The following table presents calculated values of the distance to the site's neighbours, change in volume per atom and density of states near the Fermi level for 10 chlorine-doped crystals. The calculations were performed in the unnamed plane-wave code with r2SCAN.

\begin{tabular}{lrrrrr}
\hline
crystal & crystal structure & defect & mean distance to neighbours (Å) & change in volume (\%) & DOS within 0.4 eV of the Fermi level (states/eV per atom) \\
\hline
La2SeS & P4/mmm & Cl-doped, cell of 32 atoms & 3.1206 & 0.2 & 0.6 \\
Th3YP8 & Pm & Cl-doped, cell of 24 atoms & 3.0924 & 1.2 & 0.1 \\
PtTe2 & CdI2 type & Cl-doped, cell of 27 atoms & 2.7718 & 0.5 & 0.4 \\
ZrTe & WC type & Cl-doped, cell of 36 atoms & 2.8813 & -1.0 & 0.3 \\
Ti5Se4 & I4/m & Cl-doped, cell of 27 atoms & 2.5848 & -0.9 & 0.7 \\
CsOs2O6 & Fd-3m & Cl-doped, cell of 36 atoms & 2.4381 & 2.4 & 0.5 \\
Nb2CN & Imm2 & Cl-doped, cell of 32 atoms & 2.3986 & 2.7 & 0.4 \\
Ni3Se4 & C2/m & Cl-doped, cell of 28 atoms & 2.5114 & 0.4 & 0.6 \\
TiV3O8 & Cmmm & Cl-doped, cell of 24 atoms & 2.3994 & 7.8 & 0.3 \\
CuAsS & Pnma & Cl-doped, cell of 24 atoms & 2.5448 & 1.8 & 0.2 \\
\hline
\end{tabular}

- Of the crystals in the table, Cl-doped La2SeS has the largest distance to the site's neighbours (3.1206 Å) and Cl-doped Nb2CN the smallest (2.3986 Å).
- The distance to the site's neighbours and the change in volume per atom tend to move in opposite directions: crystals with a larger distance to the site's neighbours mostly show a smaller change in volume per atom.
- Cl-doped Th3YP8 departs from this tendency: its distance to the site's neighbours is larger than that of Cl-doped Ti5Se4 (3.0924 Å against 2.5848 Å), yet its change in volume per atom is larger (1.2 % against -0.9 %).
- A further exception is found for Cl-doped La2SeS and Cl-doped ZrTe. Although Cl-doped La2SeS has the larger distance to the site's neighbours (3.1206 Å against 2.8813 Å), its change in volume per atom of 0.2 % is larger than that of Cl-doped ZrTe, which is -1.0 %.
- A similar distance to the site's neighbours, 2.3986 Å for Cl-doped Nb2CN and 2.3994 Å for Cl-doped TiV3O8, does not imply a similar change in volume per atom: the values are 2.7 % and 7.8 %.